Calculations with MACE-MPA-0 in MACE give the volume per atom and formation energy of 14 crystals that contain ytterbium. The table collects the results. One column differs in kind. The mean atomic mass follows from the formula and is not a calculated result.

| crystal | structure | volume per atom (Å³) | mean atomic mass (u) | formation energy (eV/atom) |
|---|---|---|---|---|
| YbBiSb | Amm2 | 29.9 | 168 | -0.5995 |
| YbMg2 | P6_3/mmc | 28.0 | 74 | -0.0923 |
| YbTlSeS | R3m | 25.8 | 122 | -1.0946 |
| Yb3SnO | Pm-3m | 22.0 | 131 | -1.8444 |
| Yb4S3O | Pm-3m | 20.4 | 101 | -2.2592 |
| YbZrSi2 | Amm2 | 19.6 | 80 | -0.6366 |
| YbZnS2 | R-3m | 19.4 | 76 | -1.2972 |
| YbNb2O6 | P4/mmm | 13.7 | 51 | -2.9303 |
| YbLaAl2O6 | P-3m1 | 12.9 | 46 | -3.0060 |
| Yb2TiSnO6 | P4/mmm | 12.2 | 61 | -2.8363 |
| YbGdAl2O6 | P-3m1 | 12.2 | 48 | -3.0788 |
| YbYAl2O6 | P-3m1 | 12.0 | 41 | -3.1178 |
| YbLaTi2O6 | P4/mmm | 11.9 | 50 | -3.4018 |
| YbC6 | P6_3/mmc | 10.1 | 35 | -0.1917 |

The volume per atom spans a range from 10.1 Å³ for YbC6 to 29.9 Å³ for YbBiSb. A trend is visible. Crystals with a larger volume per atom mostly show a higher mean atomic mass. YbMg2 is an exception. Its volume per atom is larger than that of Yb4S3O (28.0 Å³ against 20.4 Å³). Yet its mean atomic mass, 74 u, is lower than that of Yb4S3O, 101 u.